For 7 crystals of space group P3m1, the formation energy and elastic constant C11 given below were obtained from PET-OMat-S calculations performed with UPET.

| crystal | formation energy (eV/atom) | C11 (GPa) |
|---|---|---|
| Be3HgTe2S2 | -0.41 | 94.35 |
| CoNiRuSi6 | -0.37 | 194.63 |
| Ga3SbAs2 | -0.24 | 98.83 |
| Al3BiSbAs | -0.13 | 89.09 |
| Hg3TeS2 | -0.10 | 61.57 |
| CuAu2Sn | 0.08 | 85.12 |
| In3BSbP3 | 0.21 | 53.63 |

The data indicate an inverse tendency: where the formation energy is higher, the elastic constant C11 is mostly lower. Not all crystals follow this pattern. The formation energy is higher for CoNiRuSi6 (-0.37 eV/atom) than for Be3HgTe2S2 (-0.41 eV/atom), whereas the elastic constant C11 of CoNiRuSi6 (194.63 GPa) is higher than that of Be3HgTe2S2 (94.35 GPa). The formation energy is highest for In3BSbP3 (0.21 eV/atom) and lowest for Be3HgTe2S2 (-0.41 eV/atom).